# Computed formation energy, band gap, volume per atom and density of crystals that contain iodine

The table lists 9 crystals that contain iodine with their formation energy, band gap, volume per atom and density, calculated with PBE+D3(BJ) in CP2K.

```
crystal             formation energy (eV/atom)  band gap (eV)  volume per atom (Å³)  density (g/cm³)
Au2IBr (Amm2)                            −0.12           0.00                  28.2              8.9
ZnHgBiI (P3m1)                           −0.13           0.00                  36.1              6.9
Ag3SI (R3)                               −0.19           0.53                  22.8              7.0
GaCuI4 (P2/m)                            −0.60           0.00                  30.9              5.7
BiSI (Pnma)                              −0.62           1.61                  30.2              6.7
RbNaSn2I6 (P4/mmm)                       −1.03           0.29                  49.2              3.7
RbAgI2 (P-3m1)                           −1.06           2.10                  36.8              5.0
CsRbI2 (P4/mmm)                          −1.79           3.52                  45.6              4.3
Cs5RbI6 (P-3m1)                          −1.85           3.90                  56.1              3.7
```

- Among these crystals, Cs5RbI6 has the lowest formation energy, −1.85 eV/atom, while that of Au2IBr is highest, −0.12 eV/atom.
- A higher formation energy tends to go with a higher density in this table.
- RbNaSn2I6 and CsRbI2 go against this tendency: RbNaSn2I6 has the higher formation energy (−1.03 eV/atom against −1.79 eV/atom), yet its density, 3.7 g/cm³, is lower than that of CsRbI2, 4.3 g/cm³.
- Averaged over the 4 crystals that contain rubidium, the formation energy is −1.43 eV/atom. For the remaining crystals the mean is −0.33 eV/atom.